Table of surface energy and mean nearest-neighbour distance for films with (110) faces

Each of the 8 films with (110) faces in this table has its surface energy and mean nearest-neighbour distance given, calculated with PET-MAD-S 1.6+D3(BJ) in UPET 0.3.1.

| crystal | crystal structure | film | surface energy (J/m²) | mean nearest-neighbour distance (Å) |
|---|---|---|---|---|
| LiI(110) | rock salt | 10.5 Å | 0.34 | 2.8473 |
| ZrGeTe4(110) | Cmc2_1 | 7.7 Å | 0.76 | 2.7243 |
| AlAgTe2(110) | I-42d | 6.6 Å | 0.44 | 2.6113 |
| InP(110) | zinc blende | 10.3 Å | 0.87 | 2.5239 |
| AlAs(110) | zinc blende | 4.1 Å | 0.81 | 2.3871 |
| GaP(110) | zinc blende | 15.4 Å | 1.05 | 2.3332 |
| GaCuS2(110) | I-42d | 3.8 Å | 0.61 | 2.2088 |
| ScAlN2(110) | P4/mmm | 4.3 Å | 1.57 | 2.0354 |

Crystals with a larger mean nearest-neighbour distance mostly have a lower surface energy. GaCuS2(110) and InP(110) are one counterexample. The mean nearest-neighbour distance of InP(110) (2.5239 Å) is larger than that of GaCuS2(110) (2.2088 Å), but the surface energy of InP(110) (0.87 J/m²) is higher than that of GaCuS2(110) (0.61 J/m²). The mean nearest-neighbour distance ranges from 2.0354 Å for ScAlN2(110) up to 2.8473 Å for LiI(110).